Ionisation energy, mean nearest-neighbour distance, electron affinity and minimum direct gap for films with (001) faces that contain nitrogen

This page collects calculated ionisation energy, mean nearest-neighbour distance, electron affinity and minimum direct gap for 9 films with (001) faces that contain nitrogen. The calculations used PBEsol as implemented in the unnamed code.

| crystal | crystal structure | film | ionisation energy (eV) | mean nearest-neighbour distance (Å) | electron affinity (eV) | minimum direct gap (eV) |
|---|---|---|---|---|---|---|
| Sr10Br2N5F3(001) | – | 13 Å, Br at the surface | 3.82 | 2.57 | 2.7 | 1.1 |
| Sr10N5Cl2F3(001) | – | 13 Å, Cl at the surface | 3.20 | 2.56 | 2.0 | 1.2 |
| Sr2NF(001) | Fd-3m | 10.6 Å | 2.53 | 2.52 | 1.5 | 1.0 |
| AlN(001) | rock salt | 4.0 Å | 5.02 | 2.02 | 2.0 | 3.1 |
| Ca2VN3(001) | C2/c | 11.5 Å | 4.52 | 1.96 | 2.9 | 1.6 |
| Ca2PN3(001) | Cmce | 16.8 Å | 4.25 | 1.88 | 1.6 | 2.7 |
| BeInN(001) | Cmce | 5.0 Å | 4.31 | 1.77 | 3.5 | 1.1 |
| SiGeN2O(001) | P2_1 | 4.8 Å | 6.56 | 1.70 | 4.1 | 2.8 |
| GeN2(001) | Pa-3 | 9.4 Å | 4.96 | 1.61 | 3.9 | 1.7 |

At the two ends of the electron affinity range are SiGeN2O(001), with 4.1 eV, and Sr2NF(001), with 1.5 eV. The electron affinity and the ionisation energy tend to rise together: where the electron affinity is larger, the ionisation energy is usually higher. The tendency does not hold for BeInN(001) and AlN(001). With an electron affinity of 3.5 eV against 2.0 eV, BeInN(001) still has an ionisation energy of 4.31 eV, which is lower than the 5.02 eV of AlN(001). Averaged over the 3 crystals that contain fluorine, the electron affinity is 2.1 eV. For the rest it is 3.0 eV.